Using GPAW at the rSCAN level, we obtain the lattice parameter c, volume per atom and band gap for 13 crystals with the wurtzite structure. The table below summarizes them.

```
crystal   c (Å)  volume per atom (Å³)  band gap (eV)
GeSn     7.1155                  28.7           0.00
HgS      6.8589                  26.3           0.00
WN       6.4045                  11.7           0.00
InP      6.8348                  25.6           1.08
BP       5.2907                  11.6           1.20
CdS      6.7527                  25.2           1.59
GaP      6.3646                  20.5           1.72
GaN      5.2262                  11.7           2.32
SiC      5.0499                  10.3           2.68
LiI      7.3957                  33.3           4.95
LiBr     6.7015                  25.2           5.54
LiCl     6.2355                  20.6           6.57
LiF      4.7707                   9.9           8.41
```

The lattice parameter c and the volume per atom largely move together: where the lattice parameter c is larger, the volume per atom is usually larger too. WN and LiCl depart from the trend. With a lattice parameter c of 6.4045 Å, WN exceeds LiCl (6.2355 Å), yet the volume per atom of WN, 11.7 Å³, is smaller than that of LiCl, 20.6 Å³.